Computed substitution energy, change in volume per atom and distance to the site's neighbours of silicon-doped crystals

Here are substitution energy, change in volume per atom and distance to the site's neighbours for 8 silicon-doped crystals. The calculations used PET-OMat-S and were carried out in UPET.

<table>
<tr><th>crystal</th><th>crystal structure</th><th>defect</th><th>substitution energy (eV)</th><th>change in volume (%)</th><th>mean distance to neighbours (Å)</th></tr>
<tr><td>GaAlN2</td><td>Cm</td><td>Si-doped, cell of 36 atoms</td><td>1.0</td><td>−0.81</td><td>1.795</td></tr>
<tr><td>ZnS</td><td>zinc blende</td><td>Si-doped, cell of 32 atoms</td><td>4.3</td><td>1.30</td><td>2.416</td></tr>
<tr><td>NaInSe2</td><td>R-3m</td><td>Si-doped, cell of 28 atoms</td><td>1.3</td><td>−1.83</td><td>2.557</td></tr>
<tr><td>BN</td><td>Cmc2_1</td><td>Si-doped, +1% biaxial strain in the (11-20) plane, cell of 32 atoms</td><td>10.5</td><td>2.51</td><td>1.848</td></tr>
<tr><td>NbAl10Mo</td><td>R-3</td><td>Si-doped, cell of 48 atoms</td><td>0.4</td><td>−0.37</td><td>2.802</td></tr>
<tr><td>InBO3</td><td>R-3c</td><td>Si-doped, cell of 40 atoms</td><td>1.4</td><td>1.79</td><td>1.590</td></tr>
<tr><td>Zn2GaCuS4</td><td>I-42m</td><td>Si-doped, cell of 32 atoms</td><td>1.3</td><td>−0.67</td><td>2.188</td></tr>
<tr><td>Al4GaP5</td><td>I-4</td><td>Si-doped, cell of 30 atoms</td><td>2.4</td><td>1.23</td><td>2.415</td></tr>
</table>

A higher substitution energy tends to go with a larger change in volume per atom. Si-doped NaInSe2 and Si-doped NbAl10Mo run against this tendency. The substitution energy of Si-doped NaInSe2 is higher, at 1.3 eV against 0.4 eV. Yet its change in volume per atom is smaller, at −1.83 % against −0.37 %. The change in volume per atom ranges from −1.83 % for Si-doped NaInSe2 to 2.51 % for Si-doped BN. Defect energies use the pure elements as the reference for exchanged atoms. Every defect is neutral.